FLEUR was used with WC to calculate the maximum atomic spin moments of the 16 crystals of space group P4/mmm tabulated below. The calculations use structures previously relaxed with a different method, PBEsol. The mean atomic mass is not a calculated result. It follows directly from the chemical formula.

```
crystal	max. spin moment of an atom (μB)	mean atomic mass (u)
MnAlNi2	3.198	49.8
MnIr	1.953	123.6
CoNi	1.692	58.8
Fe4Ni2PdPt	2.761	80.3
MnNi6Pd5	3.185	78.3
Fe6CoNi	2.577	56.6
Al2CoNi	0.431	42.9
CoPd	1.910	82.7
CoNi2PtRu4	1.255	97.0
MnAl4Ni3	2.040	42.4
CoPt	1.851	127.0
Mn2AlCo4Ge	2.741	55.7
NbZn2Ni9	0.395	62.7
CdCoO2	2.567	50.8
NbCrN2	2.212	43.2
CoCu	1.654	61.2
```

Within this table, mean atomic mass and maximum atomic spin moment show no clear relationship. Averaged over the 5 entries that contain manganese, the maximum atomic spin moment is 2.623 μB, compared with 1.755 μB for the rest.